This table lists the band gap and volume per atom of 10 crystals that contain selenium, calculated with r2SCAN in the unnamed code.

| crystal | structure | band gap (eV) | volume per atom (Å³) |
|---|---|---|---|
| Sb2Se3 | Pnma | 1.18 | 28.97 |
| InSe | C2/m | 1.51 | 28.56 |
| Mg3CdSe4 | I4/mmm | 0.80 | 21.24 |
| Ba2SeS | R-3m | 2.43 | 34.88 |
| ZnSe2 | Pa-3 | 1.18 | 20.91 |
| GeSe2 | I-42d | 1.98 | 28.11 |
| OsSe | zinc blende | 0.00 | 20.45 |
| Tl3VSe4 | I-43m | 1.82 | 29.96 |
| CaSe | P6_3/mmc | 2.89 | 31.87 |
| Ag2HgSiSe4 | I-4 | 0.75 | 25.92 |

In general, a larger band gap is accompanied by a larger volume per atom, with some exceptions. The tendency does not hold for ZnSe2 and Ag2HgSiSe4. Although the band gap of ZnSe2 is larger (1.18 eV compared with 0.75 eV), its volume per atom, 20.91 Å³, is smaller than that of Ag2HgSiSe4, 25.92 Å³. Ba2SeS shows the largest volume per atom in the set, 34.88 Å³, while OsSe shows the smallest, 20.45 Å³.